For 6 crystals that contain antimony, the density of states near the Fermi level, volume per atom and density were calculated with BEEF-vdW, using VASP. The results are collected in the table that follows.

| crystal | DOS within 0.2 eV of the Fermi level (states/eV per atom) | volume per atom (Å³) | density (g/cm³) |
|---|---|---|---|
| Ti2FeCoSb2 (R3m) | 0.9 | 17.4 | 7.2 |
| BSbAsP (R3m) | 0.2 | 19.3 | 5.1 |
| Ti2MnCoSb2 (R3m) | 0.6 | 18.0 | 7.0 |
| InBSb2 (P3m1) | 0.3 | 27.1 | 5.7 |
| Ti2CoRuSb2 (R3m) | 1.0 | 18.4 | 7.5 |
| Ni3Sb (P6_3/mmc) | 0.8 | 13.2 | 9.4 |

The density of states near the Fermi level ranges from 0.2 states/eV per atom for BSbAsP to 1.0 states/eV per atom for Ti2CoRuSb2. As a rule, though not without exceptions, the density rises with the density of states near the Fermi level. The trend fails for Ti2FeCoSb2 against Ni3Sb: Ti2FeCoSb2 leads in density of states near the Fermi level (0.9 states/eV per atom against 0.8 states/eV per atom), but its density is lower (7.2 g/cm³ against 9.4 g/cm³). Not every crystal in this list is known to be obtainable, and calculations of this sort cannot decide the question. A few exist only on paper.